## Table of band gaps for crystals of space group R-3c

The table below lists band gaps for 6 crystals of space group R-3c, calculated with PBE+D3 in CP2K. Crystal structures were relaxed beforehand with PBEsol. Unlike the other columns, mean atomic mass follows from the formula alone.

| crystal | mean atomic mass (u) | band gap (eV) |
|---|---|---|
| Al2O3 | 20.39 | 5.988 |
| LaAlO3 | 42.78 | 3.998 |
| LaGaO3 | 51.33 | 3.679 |
| Ga2O3 | 37.49 | 2.677 |
| Ga2S3 | 47.13 | 0.572 |
| Ga2Se3 | 75.27 | 0.000 |

Crystals with a larger band gap mostly have a lower mean atomic mass. Compare LaAlO3 and Ga2O3: LaAlO3 has the larger band gap (3.998 eV, 2.677 eV), yet its mean atomic mass of 42.78 u is higher than that of Ga2O3, 37.49 u. The largest band gap in the table belongs to Al2O3 at 5.988 eV, the smallest to Ga2Se3 at 0.000 eV.